## Refractive index, volume per atom, band gap and static permittivity in a set of crystals that contain chlorine

The following table covers 12 crystals that contain chlorine. Their refractive index, volume per atom, band gap and static permittivity are not measured values but results of PBE calculations that I carried out with Quantum ESPRESSO.

| crystal | structure | long-wavelength refractive index | volume per atom (Å³) | band gap (eV) | static relative permittivity |
|---|---|---|---|---|---|
| CaHClO | P6_3mc | 1.7 | 16.43 | 5.28 | 7.42 |
| Na4H3Cl | Pm-3m | 1.7 | 17.83 | 3.35 | 48.30 |
| Mg2PCl | P3m1 | 2.3 | 22.05 | 1.80 | 14.26 |
| BaSrCl2F2 | Imma | 1.7 | 22.42 | 5.68 | 11.88 |
| NaCl | NiAs type | 1.6 | 23.75 | 4.37 | 7.34 |
| BaSrCl4 | P4/mmm | 1.7 | 31.36 | 5.12 | 8.65 |
| Cs2AgSbCl6 | Fm-3m | 2.1 | 31.90 | 1.39 | 15.39 |
| Cs2PdCl6 | Fm-3m | 1.8 | 32.74 | 1.43 | 6.20 |
| Cs2PtCl6 | Fm-3m | 1.7 | 32.93 | 2.00 | 6.00 |
| RbSrCl3 | Cmcm | 1.6 | 33.42 | 5.16 | 7.08 |
| K2BrCl | P4/mmm | 1.5 | 35.13 | 4.62 | 6.13 |
| RbCl | rock salt | 1.5 | 37.41 | 4.85 | 5.72 |

RbCl has the largest volume per atom in the table, at 37.41 Å³, while CaHClO has the smallest, at 16.43 Å³. Where one crystal has a larger volume per atom than another, its static permittivity is in most cases lower. The tendency does not hold for Cs2AgSbCl6 and CaHClO. The volume per atom is 31.90 Å³ for Cs2AgSbCl6 and 16.43 Å³ for CaHClO, so it is larger for Cs2AgSbCl6, whereas the static permittivity of Cs2AgSbCl6 (15.39) is higher than that of CaHClO (7.42).